**Crystals of space group P-42m and their refractive index, static permittivity and density**

The table below lists refractive index, static permittivity and density for 11 crystals of space group P-42m, all calculated at the PBEsol level with VASP.

```
crystal,long-wavelength refractive index,static relative permittivity,density (g/cm³)
Mg4Te2SeS,2.27,7.7,3.374
ZrHf2TiO8,2.38,31.2,8.151
CaAl2Te4,2.50,8.9,3.990
ZrHf3O8,2.29,60.8,9.610
ScAl2GaN4,2.39,10.4,4.017
Li2VCuS4,2.07,5.1,2.319
ZnGa2S4,2.51,9.6,3.915
Li2NbAgS4,1.93,4.5,2.676
Li2HgI4,2.13,7.3,4.860
ScAl2BN4,2.48,13.1,3.422
ScGaIn2N4,2.67,12.5,5.910
```

Where the density is higher, the static permittivity is usually higher too. For Li2HgI4 and ScAl2BN4, things go the other way: Li2HgI4 leads in density with 4.860 g/cm³ against 3.422 g/cm³, but its static permittivity is lower, at 7.3 compared with 13.1. Ranked by density, ZrHf3O8 stands at the top with 9.610 g/cm³ and Li2VCuS4 at the bottom with 2.319 g/cm³. Taking the 4 crystals that contain sulfur separately, their mean density is 3.071 g/cm³, and that of the others 5.709 g/cm³.

From calculations of this kind alone, it cannot be said whether every one of these crystals can be made. Some exist only on paper.